Computed minimum direct gap and mean nearest-neighbour distance for a set of crystals of space group R-3m

We begin with a table of 15 crystals of space group R-3m. It shows the minimum direct gap and mean nearest-neighbour distance of each crystal, calculated in SIESTA with PBE.

\begin{tabular}{lrr}
\hline
crystal & minimum direct gap (eV) & mean nearest-neighbour distance (Å) \\
\hline
NaLiAs2F12 & 4.24 & 1.8338 \\
CaZnI2F2 & 2.81 & 2.2870 \\
AgBiO2 & 2.00 & 2.1772 \\
NaLiBi2F12 & 1.88 & 2.0574 \\
LuTlTe2 & 1.58 & 3.1718 \\
MgCdSe2 & 0.85 & 2.8067 \\
BP & 2.43 & 1.8823 \\
NaLiSb2F12 & 4.06 & 1.9698 \\
Mg6As3P & 0.52 & 2.6575 \\
YSc2In2N5 & 1.87 & 2.3305 \\
LiBiS2 & 1.41 & 2.7682 \\
Mg3Zn2O5 & 2.35 & 2.1362 \\
CaMgI2F2 & 3.13 & 2.3757 \\
NaLiP2F12 & 6.90 & 1.7109 \\
GaAlN2 & 2.51 & 2.0792 \\
\hline
\end{tabular}

The minimum direct gap ranges from 0.52 eV for Mg6As3P to 6.90 eV for NaLiP2F12. When we compare mean nearest-neighbour distance and minimum direct gap, we find that they tend to move in opposite directions: a larger mean nearest-neighbour distance mostly goes with a smaller minimum direct gap. Not every crystal fits this picture. For CaMgI2F2 the mean nearest-neighbour distance is 2.3757 Å, which is larger than the 2.0574 Å of NaLiBi2F12, but for NaLiBi2F12 the minimum direct gap is 1.88 eV, and that of CaMgI2F2, 3.13 eV, is larger. The same kind of deviation appears for LuTlTe2 and Mg6As3P. The mean nearest-neighbour distance is larger for LuTlTe2 (3.1718 Å) than for Mg6As3P (2.6575 Å), and yet LuTlTe2 has the larger minimum direct gap, 1.58 eV compared with 0.52 eV. It is useful to divide the table into two groups. For the 4 crystals that contain sodium, the mean minimum direct gap is 4.27 eV. For the other crystals it is 1.95 eV. In the series NaLiP2F12 6.90 eV, NaLiAs2F12 4.24 eV, NaLiSb2F12 4.06 eV, NaLiBi2F12 1.88 eV, a single element is replaced by the next one down its group, and each replacement lowers the minimum direct gap.